This table collects minimum direct gap and mean nearest-neighbour distance for 11 crystals of space group Pa-3, all obtained from PBE calculations in GPAW.

```
crystal,minimum direct gap (eV),mean nearest-neighbour distance (Å)
GaP,0.2,2.360
AlAs,0.3,2.440
ZnSe2,1.0,2.487
AlP,1.1,2.337
PtP2,1.4,2.273
SrTe2,1.7,2.977
SnS2O6,2.1,1.624
SnSe2O6,2.7,1.773
SnTe2O6,3.3,1.907
MgO2,3.9,1.702
MgF2,6.7,2.047
```

The mean nearest-neighbour distance is largest for SrTe2, at 2.977 Å, and smallest for SnS2O6, at 1.624 Å. As a rule, the minimum direct gap is smaller for the crystals whose mean nearest-neighbour distance is larger. Compare MgF2 and SnS2O6. The mean nearest-neighbour distance is 2.047 Å for MgF2 and 1.624 Å for SnS2O6, and the minimum direct gap is 6.7 eV for MgF2 and 2.1 eV for SnS2O6. The crystal with the larger mean nearest-neighbour distance thus has the larger minimum direct gap, against the tendency. Series with one element exchanged down a group: SnS2O6 1.624 Å, SnSe2O6 1.773 Å, SnTe2O6 1.907 Å. The mean nearest-neighbour distance rises at each step.